Listed below are 13 films with (11-20) faces with their electron affinity, surface energy and band gap, as computed with r2SCAN in GPAW 26.7.0.

| crystal | crystal structure | film | electron affinity (eV) | surface energy (J/m²) | band gap (eV) |
|---|---|---|---|---|---|
| BaAgAs(11-20) | P6_3/mmc | 4.5 Å | 2.43 | 0.7 | 1.017 |
| MgSe(11-20) | wurtzite | 4.2 Å | 2.95 | 0.5 | 3.725 |
| AlInSbP(11-20) | R3m | 10.8 Å | 4.13 | 0.6 | 1.109 |
| MgCdSe2(11-20) | R-3m | 3.9 Å | 3.92 | 0.5 | 1.685 |
| GaAs(11-20) | wurtzite | 4.1 Å | 3.67 | 0.5 | 2.121 |
| SnPb2Se3(11-20) | P-3m1 | 8.6 Å | 3.49 | 0.2 | 1.053 |
| Ga2SbAs(11-20) | P3m1 | 8.3 Å | 3.83 | 0.5 | 1.349 |
| CaBe2As2(11-20) | P-3m1 | 7.7 Å | 2.55 | 0.7 | 1.708 |
| Cd2HgS3(11-20) | P3m1 | 8.3 Å | 4.44 | 0.4 | 1.650 |
| KHgAs(11-20) | P6_3/mmc | 6.8 Å | 3.57 | 0.4 | 0.461 |
| GaInAs2(11-20) | R3m | 12.5 Å | 4.05 | 0.6 | 1.081 |
| CdPbTeS(11-20) | R3m | 8.4 Å | 3.60 | 0.2 | 1.493 |
| LuYO3(11-20) | P3m1 | 7.3 Å | 1.44 | 1.6 | 3.120 |

MgSe(11-20) has the largest band gap in the table, 3.725 eV. The smallest value, 0.461 eV, belongs to KHgAs(11-20). Among the crystals listed, the band gap gives no clear indication of the surface energy.